**Ionisation energy, mean nearest-neighbour distance and band gap of films that contain silicon: calculated values**

We consider 11 films that contain silicon. For each of them, ionisation energy, mean nearest-neighbour distance and band gap were calculated with PBEsol, using GPAW 26.7.0.

| crystal | crystal structure | film | ionisation energy (eV) | mean nearest-neighbour distance (Å) | band gap (eV) |
|---|---|---|---|---|---|
| SiO2(100) | C222_1 | 4.3 Å | 8.38 | 1.64 | 5.494 |
| ZrSiO4(001) | I4_1/a | 10.5 Å | 7.45 | 1.74 | 4.126 |
| LaTaSi2O8(100) | I-4m2 | 6.9 Å | 7.27 | 1.74 | 3.193 |
| Sc2Si2O7(110) | C2/m | 5.1 Å | 7.01 | 1.71 | 3.727 |
| SiGeN2O(100) | P2_1 | 14.4 Å | 6.85 | 1.70 | 2.948 |
| SiGeO4(001) | P-42_1m | 16.7 Å | 6.37 | 1.80 | 0.928 |
| Y2Si2O7(110) | C2/m | 10.7 Å | 6.35 | 1.74 | 4.284 |
| SiGe3Br(010) | – | 13 Å, H-capped, Br at the surface | 5.31 | 2.37 | 0.158 |
| Si7C(11-20) | P3m1 | 7.3 Å | 4.95 | 2.15 | 0.413 |
| Si3Ge3SnC(010) | Cm | 7.7 Å | 4.75 | 2.16 | 0.000 |
| CaSiGe(11-20) | R3m | 9.7 Å | 3.29 | 2.60 | 0.159 |

The ionisation energy and the mean nearest-neighbour distance are roughly opposed here. A higher ionisation energy generally comes with a smaller mean nearest-neighbour distance. ZrSiO4(001) and SiGeN2O(100) run against this tendency. Although ZrSiO4(001) has the higher ionisation energy (7.45 eV, compared with 6.85 eV for SiGeN2O(100)), its mean nearest-neighbour distance of 1.74 Å is larger than the 1.70 Å of SiGeN2O(100). The mean ionisation energy depends on the group. It is 7.10 eV for the 7 crystals that contain oxygen. It is 4.58 eV for those that do not. Of all the crystals, SiO2(100) has the highest ionisation energy, with 8.38 eV. At the other end stands CaSiGe(11-20), with 3.29 eV.